**Crystals of space group P6_3/mmc that contain tellurium and their band gap and volume per atom**

The table below lists 9 crystals of space group P6_3/mmc that contain tellurium with their band gap and volume per atom. All values were calculated with LDA in GPAW 26.7.0. As a rule, LDA underestimates band gaps relative to measurement. Keep in mind that LDA usually underestimates volumes a little, so its densities are slightly too high.

```
crystal  band gap (eV)  volume per atom (Å³)
K2Te               1.5                  33.6
InTe               0.2                  33.4
Rb2Te              1.4                  38.1
NbTe2              0.0                  24.3
Na2Te              1.0                  25.7
GaTe               0.0                  28.7
HgTe               0.0                  32.2
TaTe2              0.0                  25.1
Cs2Te              1.8                  43.1
```

If you compare pairs of crystals, the one with the larger volume per atom mostly also has the larger band gap. The tendency does not hold for HgTe and Na2Te. The volume per atom of HgTe is 32.2 Å³ and that of Na2Te is 25.7 Å³, but the band gap of HgTe (0.0 eV) is smaller than that of Na2Te (1.0 eV). The series Na2Te 1.0 eV, K2Te 1.5 eV, Rb2Te 1.4 eV, Cs2Te 1.8 eV shows that the band gap does not follow the group in a simple way.